The table lists the maximum shift of a host atom, defect formation energy and outward shift of the neighbours of 16 point defects in crystals that contain sulfur, all calculated with PET-OMat-S in UPET 0.3.1.

| crystal | crystal structure | defect | max. shift of a host atom (Å) | defect formation energy (eV) | mean outward shift of neighbours (Å) |
|---|---|---|---|---|---|
| Zn2Cd3Te3S2 | R3m | S-on-Te antisite (next to 4 Cd), cell of 30 atoms | 0.53 | −0.769 | −0.24 |
| Pb2SeS | R-3m | S-on-Se antisite, cell of 28 atoms | 0.05 | 0.047 | −0.05 |
| FeCu2Se2S | P3m1 | Cu vacancy (next to 3 S), cell of 35 atoms | 0.15 | 0.714 | 0.01 |
| Zr2Sn2SeS7 | Cm | S vacancy (site 3 of 5), cell of 23 atoms | 0.63 | 0.975 | 0.13 |
| GeSn2Te2S | P3m1 | Te-on-Ge antisite, cell of 24 atoms | 0.46 | 0.986 | 0.14 |
| MgHgS2 | R3m | S vacancy (next to 3 Hg and 1 Mg), cell of 27 atoms | 0.63 | 1.558 | −0.29 |
| Mg2Cd4Se3S3 | P-3m1 | Cd-on-Mg antisite, cell of 36 atoms | 0.07 | 1.758 | 0.07 |
| HgPbS2 | R3m | Hg vacancy, cell of 27 atoms | 1.38 | 1.905 | 0.15 |
| Co2CuS4 | spinel | Cu-on-S antisite, cell of 28 atoms | 0.46 | 1.998 | 0.14 |
| ZnHgS2 | R3m | S-on-Hg antisite, cell of 28 atoms | 0.33 | 2.420 | −0.05 |
| Ga2SeS | – | S vacancy, sheet, cell of 31 atoms | 0.44 | 2.614 | −0.24 |
| Mg2Zn4Te3S3 | P3m1 | Te vacancy (site 3 of 3), cell of 35 atoms | 0.67 | 2.870 | −0.38 |
| Mg2Zn3CdS6 | P3m1 | S vacancy (site 6 of 6), cell of 35 atoms | 0.70 | 3.515 | −0.05 |
| Zn2SeS | P3m1 | S vacancy (site 1 of 3), cell of 35 atoms | 0.75 | 3.558 | −0.05 |
| Y2CS | R-3m | S vacancy, cell of 27 atoms | 0.05 | 4.047 | 0.05 |
| MgAl2S4 | spinel | Mg vacancy, cell of 27 atoms | 0.06 | 5.021 | 0.04 |

Knowing the maximum shift of a host atom of a crystal here says little about its outward shift of the neighbours. Each defect is neutral. Atoms removed or added are exchanged with the pure elements, and the energies refer to this exchange.